The table below lists the net spin moments per atom of 6 crystals of four elements, calculated with RPBE in GPAW 26.7.0. Structural relaxation had been carried out beforehand with PBEsol, and the resulting structures were used without further change. The mean atomic mass listed in the table is not a result of the calculations but follows directly from the chemical formula.

| crystal | mean atomic mass (u) | net moment per atom (μB) |
|---|---|---|
| Mn4ZnCdO8 (F222) | 37.5 | 0.00 |
| TiAl2BiO6 (R3) | 40.7 | 0.10 |
| AlFe2BiO6 (R3) | 44.4 | 0.00 |
| La2AlRuO6 (Fm-3m) | 50.2 | 0.06 |
| Hf2TiVN4 (Cmmm) | 64.0 | 0.13 |
| TiRuPb2O6 (I4/m) | 65.9 | 0.20 |

The mean net spin moment per atom is 0.14 μB for the 3 crystals that contain titanium and 0.02 μB for those that do not. The net spin moment per atom and the mean atomic mass tend to increase together: crystals with a larger net spin moment per atom mostly show a higher mean atomic mass. Compared with AlFe2BiO6, TiAl2BiO6 has the larger net spin moment per atom (0.10 μB against 0.00 μB) and nevertheless the lower mean atomic mass (40.7 u against 44.4 u), contrary to the tendency.